# Calculated maximum zone-centre phonon frequency without LO shift and mean nearest-neighbour distance of crystals with the rock-salt structure

The table lists the maximum zone-centre phonon frequency without LO shift and mean nearest-neighbour distance of 10 crystals with the rock-salt structure, which we calculate with WC in GPAW.

| crystal | max. phonon at Γ, no LO shift (cm⁻¹) | mean nearest-neighbour distance (Å) |
|---|---|---|
| LaTe | 155.89 | 3.198 |
| YSe | 212.65 | 2.846 |
| InN | 273.83 | 2.324 |
| NbP | 296.16 | 2.515 |
| LaO | 346.59 | 2.551 |
| CeO | 375.70 | 2.464 |
| NaH | 520.86 | 2.401 |
| LiH | 620.31 | 2.010 |
| CoH | 731.65 | 1.833 |
| VH | 1029.15 | 1.957 |

The maximum zone-centre phonon frequency without LO shift and the mean nearest-neighbour distance run in opposite directions, with a higher maximum zone-centre phonon frequency without LO shift generally going with a smaller mean nearest-neighbour distance. The tendency does not hold for LaO and InN. With a maximum zone-centre phonon frequency without LO shift of 346.59 cm⁻¹, LaO exceeds InN (273.83 cm⁻¹) in this respect, but its mean nearest-neighbour distance of 2.551 Å is larger than that of InN, which is 2.324 Å. With 3.198 Å, LaTe tops the table in mean nearest-neighbour distance, and CoH comes last with 1.833 Å.